Single layers: effective electron mass and ionisation energy

The table below lists the effective electron mass and ionisation energy of 8 single layers, and every value in it was calculated with PBEsol in GPAW.

| crystal | electron mass (mₑ) | ionisation energy (eV) |
|---|---|---|
| ZrHfO4 | 1.4 | 7.90 |
| CdCl2 | 0.4 | 7.89 |
| InSiS3 | 0.3 | 6.34 |
| Mo3Se2S4 | 0.5 | 5.72 |
| SiGe5P6 | 0.3 | 5.67 |
| TeI | 0.2 | 5.38 |
| SiAs | 0.2 | 5.37 |
| Bi5SbTe9 | 0.1 | 5.26 |

Of all the crystals listed, ZrHfO4 has the highest ionisation energy (7.90 eV) and Bi5SbTe9 the lowest (5.26 eV). There is a clear trend between the effective electron mass and the ionisation energy. On the whole, the crystals with a larger effective electron mass also show a higher ionisation energy. We should not expect the rule to hold for every pair. For Mo3Se2S4 and CdCl2, the effective electron mass values are 0.5 mₑ and 0.4 mₑ, so Mo3Se2S4 has the larger one, but the ionisation energy values are 5.72 eV and 7.89 eV, and the ionisation energy of Mo3Se2S4 is lower.